# Volume per atom, maximum zone-centre phonon frequency without LO shift and effective hole mass for a set of crystals of three elements

Listed here are 9 crystals of three elements together with their volume per atom, maximum zone-centre phonon frequency without LO shift and effective hole mass. The calculations used PBEsol as implemented in VASP 6.6.1.

| crystal | volume per atom (Å³) | max. phonon at Γ, no LO shift (cm⁻¹) | hole mass (mₑ) |
|---|---|---|---|
| CaMg2P2 (P-3m1) | 21.2 | 327.61 | 0.328 |
| Al3Ga2N5 (R3m) | 10.8 | 824.93 | 0.560 |
| SnBrCl (Cmmm) | 33.1 | 210.21 | 0.620 |
| Ag4Cl3F (P4/mmm) | 18.8 | 275.48 | 0.643 |
| LiYS2 (R-3m) | 19.6 | 308.96 | 0.856 |
| Sc4AsN3 (Cm) | 16.7 | 590.08 | 0.946 |
| CsNaSe (P4/nmm) | 36.9 | 203.55 | 1.373 |
| ZrTiS4 (I-4) | 26.2 | 411.62 | 2.035 |
| ScHO2 (Pnma) | 9.7 | 2898.38 | 2.074 |

Crystals with a larger volume per atom mostly have a lower maximum zone-centre phonon frequency without LO shift. The trend does not hold for ZrTiS4 and Ag4Cl3F. Although the volume per atom of ZrTiS4 is larger (26.2 Å³ versus 18.8 Å³), its maximum zone-centre phonon frequency without LO shift is higher (411.62 cm⁻¹ versus 275.48 cm⁻¹). The volume per atom is largest for CsNaSe and smallest for ScHO2, at 36.9 Å³ and 9.7 Å³ respectively.